### Density of states near the Fermi level and volume per atom for a set of crystals of three elements

Here we collect calculated density of states near the Fermi level and volume per atom for 7 crystals of three elements. The calculations used r2SCAN and were run in VASP.

```
crystal   structure  DOS within 0.2 eV of the Fermi level (states/eV per atom)  volume per atom (Å³)
Bi2SbTe3      P-3m1                                                       0.61                32.519
CuAu3Sn4       C2/m                                                       0.32                21.896
Zr6NiSn2      P-62m                                                       0.89                21.522
Al2TeC        P-4m2                                                       0.16                18.764
Cu2AgSn        R-3m                                                       0.22                15.811
Al3Cu2Ir       Cmmm                                                       0.23                13.086
Ti3V2N5        Immm                                                       0.63                 9.178
```

Knowing the density of states near the Fermi level of a crystal in this table tells you little about its volume per atom. Looking at the volume per atom column, the largest value is 32.519 Å³ for Bi2SbTe3 and the smallest is 9.178 Å³ for Ti3V2N5.